### Crystals that contain titanium: mean nearest-neighbour distances

For 10 crystals that contain titanium, the mean nearest-neighbour distances shown below come from calculations with r2SCAN, run in VASP 6.6.1. Mean atomic mass comes straight from the formula rather than from the calculations.

```
crystal,mean nearest-neighbour distance (Å),mean atomic mass (u)
TiSi2GeO8 (P-1),1.792,25.4
Ti2CrSiC4 (P3m1),1.945,28.0
TiGeO4 (P-4m2),1.845,30.7
Ti8C5 (R-3m),2.114,34.1
Ti2Nb2CN3 (P4mm),2.129,41.9
Ti3Co2Si3 (Cmcm),2.354,43.2
TiAl6W (Cmmm),2.681,49.2
Hf2Ti5N7 (C2/m),2.142,49.6
Ti3Ga (P4/mmm),2.766,53.3
Hf2Ti2CN3 (R-3m),2.198,63.3
```

As a rule, mean nearest-neighbour distance and mean atomic mass rise together in this table. Ti3Co2Si3 and Hf2Ti5N7 go against this tendency. Ti3Co2Si3 has the larger mean nearest-neighbour distance (2.354 Å against 2.142 Å), yet its mean atomic mass is lower than that of Hf2Ti5N7: 43.2 u compared with 49.6 u. Looking at mean nearest-neighbour distance alone, Ti3Ga leads with 2.766 Å, and TiSi2GeO8 trails with 1.792 Å. In mean nearest-neighbour distance, Ti8C5 and Hf2Ti5N7 hardly differ (2.114 Å and 2.142 Å), yet the mean atomic mass of Ti8C5 is 34.1 u while that of Hf2Ti5N7 is 49.6 u. Whether all of these crystals can be made is a question such calculations do not answer, and a few exist only on paper.